## Crystals that contain oxygen: elastic constant C44 and Young's modulus

The following table gathers calculated elastic constant C44 and Young's modulus for 13 crystals that contain oxygen. The calculations were performed in SevenNet 0.13.0 at the SevenNet-0 level. The column giving the mean atomic mass is derived from the formula, not from the calculations.

| crystal | C44 (GPa) | mean atomic mass (u) | Young's modulus (GPa) |
|---|---|---|---|
| RbKSn2O3 (R-3m) | 5.3 | 59 | 31 |
| SrLaTiAlO6 (F-43m) | 108.7 | 40 | 250 |
| SrCaCr2O4 (I4/mmm) | 25.8 | 37 | 128 |
| Mg2GaIn3O8 (R-3m) | 48.1 | 42 | 141 |
| LaYGa2O6 (P4/mmm) | 73.2 | 46 | 205 |
| Cd4HgO5 (I4/m) | 42.5 | 73 | 101 |
| AlBi3O6 (R3) | 23.0 | 75 | 45 |
| HfTiPb2O6 (P4/mmm) | 75.0 | 74 | 212 |
| Li2IrReO6 (R3) | 85.4 | 49 | 163 |
| LiBiO3 (R-3c) | 59.0 | 53 | 131 |
| Zr2NbO6 (I4/mmm) | 53.6 | 41 | 214 |
| LiI3O8 (P-4) | 6.9 | 43 | 23 |
| NaBiO2 (R-3m) | 22.1 | 66 | 78 |

No crystal in the table exceeds SrLaTiAlO6 in elastic constant C44 (108.7 GPa), and none falls below RbKSn2O3 (5.3 GPa). In most cases, the crystal with the higher Young's modulus of a given pair is also the one with the higher elastic constant C44. Compare Zr2NbO6 with Li2IrReO6. With 214 GPa against 163 GPa, Zr2NbO6 has a higher Young's modulus, yet its elastic constant C44 of 53.6 GPa is lower than the 85.4 GPa of Li2IrReO6.